### Films with (110) faces: surface energy and mean nearest-neighbour distance

Here are 9 films with (110) faces with their surface energy and mean nearest-neighbour distance. The values were calculated with PET-OMat-S, using UPET 0.3.1.

\begin{tabular}{lrrrr}
\hline
crystal & crystal structure & film & surface energy (J/m²) & mean nearest-neighbour distance (Å) \\
\hline
InN(110) & zinc blende & 7.1 Å & 1.296 & 2.13 \\
Fe5Co4Ni(110) & P4/mmm & 7.9 Å & 2.173 & 2.41 \\
TiTaSi4(110) & F222 & 6.2 Å & 2.323 & 2.46 \\
Mn2NiPd(110) & P4/mmm & 4.1 Å & 1.573 & 2.51 \\
MnGa(110) & P4/mmm & 7.7 Å & 1.291 & 2.62 \\
LiMgHgPd(110) & F-43m & 6.9 Å & 0.778 & 2.75 \\
YCu(110) & CsCl type & 7.3 Å & 0.956 & 2.91 \\
RbKCl2(110) & P4/mmm & 19.7 Å & 0.101 & 3.23 \\
In(110) & I4/mmm & 7.3 Å & 0.262 & 3.28 \\
\hline
\end{tabular}

On the whole, the mean nearest-neighbour distance goes down as the surface energy goes up: where the surface energy is higher, the mean nearest-neighbour distance is mostly smaller. The tendency does not hold for TiTaSi4(110) and InN(110). Although TiTaSi4(110) has a higher surface energy (2.323 J/m² against 1.296 J/m²), its mean nearest-neighbour distance (2.46 Å) is larger than that of InN(110) (2.13 Å). With a surface energy of 1.296 J/m², InN(110) is very close to MnGa(110) at 1.291 J/m². Even so, the mean nearest-neighbour distance of InN(110) is 2.13 Å, clearly apart from the 2.62 Å of MnGa(110).